**Calculated values of lattice parameter c, transverse speed of sound and Poisson's ratio for crystals of the NiAs type**

Here I collect 6 crystals of the NiAs type and give their lattice parameter c, transverse speed of sound and Poisson's ratio, each calculated with PBE using VASP.

| crystal | c (Å) | transverse speed of sound (km/s) | Poisson's ratio |
|---|---|---|---|
| YN | 6.00 | 3.902 | 0.25 |
| FeSe | 5.02 | 2.282 | 0.30 |
| TcN | 5.67 | 4.103 | 0.30 |
| InP | 6.63 | 2.053 | 0.35 |
| PtPb | 5.55 | 1.423 | 0.35 |
| PtBi | 5.57 | 1.447 | 0.37 |

I find the highest transverse speed of sound for TcN, 4.103 km/s, and the lowest for PtPb, 1.423 km/s. A higher transverse speed of sound usually goes with a lower Poisson's ratio here. The tendency does not hold for TcN and YN. The transverse speed of sound of TcN is 4.103 km/s and that of YN is 3.902 km/s, but the Poisson's ratio of TcN, 0.30, is higher than the 0.25 of YN.